Calculated band gap and ionisation energy for films that contain phosphorus

Listed below are 18 films that contain phosphorus together with their band gap and ionisation energy. The values come from r2SCAN calculations performed in the unnamed plane-wave code. Before these calculations, all structures were relaxed with PBEsol.

```
crystal,crystal structure,film,band gap (eV),ionisation energy (eV)
PaSbP(100),–,"9 Å, P at the surface",0.196,4.438
AlB2AsP2(11-20),P3m1,8.3 Å,0.203,4.866
In5Sb2P3(100),I-4m2,6.5 Å,0.273,4.826
NiP2(001),Pa-3,5.4 Å,0.322,5.108
In5Bi2P3(100),I-4m2,8.8 Å,0.393,4.452
Ga4SbAsP2(11-20),R3m,6.0 Å,0.412,5.262
Al5As2P3(100),Imm2,5.9 Å,0.558,5.690
AlIn4Sb2P3(11-20),R3m,6.4 Å,0.625,5.217
In4As2PN(11-20),R3m,6.1 Å,0.799,5.200
In2TlP3(11-20),P3m1,6.3 Å,0.869,5.299
Ga2In2BiP3(010),Cm,10.2 Å,0.906,4.860
AlBP2(010),Cm,6.6 Å,1.072,5.397
Ga2AsP(110),I-42d,9.8 Å,1.085,5.350
In2AsP(11-20),R3m,8.5 Å,1.416,5.296
Ga3InSb2AsP(010),Cm,4.2 Å,1.581,5.254
Al3SbAsP(010),Cm,4.1 Å,2.106,5.799
Li3PS4(100),I-42m,5.5 Å,3.104,5.941
SbPO4(010),P2_1/m,14.6 Å,4.164,7.060
```

A higher ionisation energy usually goes with a larger band gap in this table. Al5As2P3(100) and Ga3InSb2AsP(010) run counter to this tendency. Al5As2P3(100) has the higher ionisation energy of the two, 5.690 eV against 5.254 eV, but a smaller band gap, 0.558 eV against 1.581 eV.